## Calculated density of states near the Fermi level, distance to the site's neighbours and maximum atomic spin moment across point defects in crystals that contain nickel

Listed below are 11 point defects in crystals that contain nickel, each with its density of states near the Fermi level, distance to the site's neighbours and maximum atomic spin moment as calculated with PBE in VASP 6.6.1.

| crystal | crystal structure | defect | DOS within 0.4 eV of the Fermi level (states/eV per atom) | mean distance to neighbours (Å) | max. spin moment of an atom (μB) |
|---|---|---|---|---|---|
| Ga2FeNi5N2 | I4/mmm | 10% In | 0.6 | 2.4420 | 2.1 |
| CoNiO2 | R-3m | Cl-doped, cell of 28 atoms | 0.6 | 2.3526 | 2.3 |
| Co2Ni2SiGe | Pm | 25% Au | 0.7 | 2.7019 | 0.2 |
| NiRuSi4 | P4/mmm | Mn-doped, cell of 24 atoms | 0.4 | 2.3806 | 1.2 |
| LiNiO2 | I4_1/amd | 12.5% Ge | 0.3 | 1.9329 | 1.4 |
| ZrNi5 | F-43m | Mo-doped, cell of 24 atoms | 1.1 | 2.7392 | 0.0 |
| NiPd2RuGe2 | P-4m2 | Fe-doped, cell of 24 atoms | 0.7 | 2.4931 | 2.2 |
| AlNi | P4/mmm | 12.5% Fe, −1% biaxial strain in the (001) plane | 0.5 | 2.4883 | 0.9 |
| MnNi2Sb | Heusler | 6.25% Li | 0.6 | 2.6721 | 3.6 |
| FeNi3 | I4/mmm | 12.5% Zn | 1.0 | 2.5319 | 2.8 |
| FeCoNi | I4mm | Ga-doped, cell of 27 atoms | 1.1 | 2.5522 | 2.6 |

Broadly, the density of states near the Fermi level and the distance to the site's neighbours move in the same direction: the higher the one, the larger the other, with some exceptions. One exception is Fe-doped NiPd2RuGe2: its density of states near the Fermi level is higher than that of MnNi2Sb with 6.25% Li (0.7 states/eV per atom against 0.6 states/eV per atom), yet its distance to the site's neighbours, 2.4931 Å, is smaller than that of MnNi2Sb with 6.25% Li, 2.6721 Å. For the 3 crystals that contain iron, the density of states near the Fermi level averages 0.9 states/eV per atom, whereas the other crystals average 0.6 states/eV per atom.